**Substitution energy and distance to the site's neighbours of magnesium-doped crystals from calculation**

Using SevenNet, we computed the substitution energy and distance to the site's neighbours of 9 magnesium-doped crystals at the SevenNet-l3i5 level. The results are listed in the table.

```
crystal     crystal structure                                                                 defect  substitution energy (eV)  mean distance to neighbours (Å)
GaN                    Cmc2_1  Mg-doped, +1.2% biaxial strain in the (11-20) plane, cell of 32 atoms                      0.10                            2.061
GaHO2                  Pmn2_1                                             Mg-doped, cell of 32 atoms                     −0.17                            2.096
Y2O3                     Ia-3                                             Mg-doped, cell of 40 atoms                      4.57                            2.250
GaIn2P3                  P3m1                                             Mg-doped, cell of 24 atoms                     −0.50                            2.509
Zn2GaCuSe4              I-42m                                             Mg-doped, cell of 32 atoms                     −1.57                            2.593
AlInAs2                 P-4m2                                             Mg-doped, cell of 32 atoms                     −0.72                            2.608
AlCuTe2                 I-42d                                             Mg-doped, cell of 32 atoms                     −0.42                            2.765
GeBiSbSe4                   –                                      Mg-doped, sheet, cell of 28 atoms                     −2.00                            2.818
AuSn                NiAs type                                             Mg-doped, cell of 32 atoms                     −0.72                            2.864
```

With a distance to the site's neighbours of 2.864 Å, Mg-doped AuSn stands at the upper end of the range, while Mg-doped GaN, at 2.061 Å, marks the lower end. A higher substitution energy is, for most of the crystals, accompanied by a smaller distance to the site's neighbours. For Mg-doped AlCuTe2 and Mg-doped Zn2GaCuSe4 the trend is reversed: Mg-doped AlCuTe2 has the higher substitution energy of the two (−0.42 eV against −1.57 eV), while its distance to the site's neighbours is larger (2.765 Å against 2.593 Å). For the 4 crystals that contain gallium, we obtain a mean distance to the site's neighbours of 2.315 Å, while the rest average 2.661 Å.

The defects were treated as neutral, and their energies are referenced to atoms exchanged with the pure elements.